### Values of lattice parameter a and elastic constant C13 calculated for crystals of space group P3m1 that contain sulfur

For 9 crystals of space group P3m1 that contain sulfur, the lattice parameter a and elastic constant C13 were calculated with PBE. The calculations were performed with VASP 6.6.1, and the results are collected in the table.

```
crystal    a (Å)  C13 (GPa)
ZnBeS2      3.64      40.18
BeCd2SeS2   3.99      40.41
MgZnCdS3    4.02      37.91
Zn4TeSe2S   4.08      30.41
MnHgS2      4.11      39.45
Zn2HgTe2S   4.31      28.39
Cd4TeSe2S   4.41      30.19
Pb3TeSeS    4.43      34.03
Hg4TeSe2S   4.45      27.44
```

In general, a larger lattice parameter a is accompanied by a lower elastic constant C13. Counter to this tendency, the elastic constant C13 of Pb3TeSeS (34.03 GPa) is higher than that of Zn2HgTe2S (28.39 GPa), even though the lattice parameter a of Pb3TeSeS is larger (4.43 Å vs 4.31 Å). The elastic constant C13 is highest for BeCd2SeS2 (40.41 GPa) and lowest for Hg4TeSe2S (27.44 GPa).